# Crystals with the cubic perovskite structure: mean nearest-neighbour distance and density

The table below lists the mean nearest-neighbour distance and density of 8 crystals with the cubic perovskite structure. All values were calculated with PBEsol in VASP.

| crystal | mean nearest-neighbour distance (Å) | density (g/cm³) |
|---|---|---|
| NaCdCl3 | 2.78 | 2.965 |
| NaMnF3 | 2.23 | 3.216 |
| VClF3 | 2.12 | 3.956 |
| RbZnH3 | 2.11 | 4.329 |
| TiZnO3 | 2.06 | 4.879 |
| CsMoO3 | 2.18 | 7.030 |
| LaCoO3 | 2.05 | 7.575 |
| VPbO3 | 2.08 | 8.919 |

When the crystals are compared in pairs, the one with the larger mean nearest-neighbour distance usually has the lower density. The trend does not hold everywhere. Compared with RbZnH3, CsMoO3 has a larger mean nearest-neighbour distance (2.18 Å against 2.11 Å), but its density is higher (7.030 g/cm³ against 4.329 g/cm³). The largest mean nearest-neighbour distance in the table is found for NaCdCl3 (2.78 Å), and the smallest mean nearest-neighbour distance for LaCoO3 (2.05 Å).